### Overview of crystals of four elements with calculated volume per atom, effective electron mass, effective hole mass and maximum zone-centre phonon frequency without LO shift

We calculate the volume per atom, effective electron mass, effective hole mass and maximum zone-centre phonon frequency without LO shift of 10 crystals of four elements with PBE+D3(BJ), using SIESTA, and collect the values in the table below.

```
crystal,volume per atom (Å³),electron mass (mₑ),hole mass (mₑ),"max. phonon at Γ, no LO shift (cm⁻¹)"
AlGaIn2O6 (P-6m2),11.5,0.218,1.79,727
KSr2AsCl2 (P-6m2),31.1,0.275,0.94,204
RbLuAsI (R3m),33.2,0.755,0.78,171
Li2Bi2SO3 (Imm2),19.1,0.991,0.74,436
BaLiTeF (P4/nmm),24.2,0.500,0.65,396
CaZn6CdS8 (P-42m),21.7,0.185,0.54,355
MgZn6CdS8 (P-42m),20.8,0.179,0.42,392
CsSnI2Cl (Pmmm),41.6,0.787,0.35,120
MgZn3Te2S2 (P3m1),25.1,0.137,0.27,354
ZnCdHgTe3 (P3m1),33.5,0.032,0.08,184
```

The table shows a tendency for the maximum zone-centre phonon frequency without LO shift to decrease as the volume per atom increases. The tendency does not hold between BaLiTeF and CaZn6CdS8: the volume per atom is 24.2 Å³ for BaLiTeF and 21.7 Å³ for CaZn6CdS8, but the maximum zone-centre phonon frequency without LO shift is 396 cm⁻¹ for BaLiTeF and 355 cm⁻¹ for CaZn6CdS8, so BaLiTeF has the higher maximum zone-centre phonon frequency without LO shift. Among the 4 crystals that contain sulfur, the mean volume per atom is 21.7 Å³, against 29.2 Å³ for all other entries.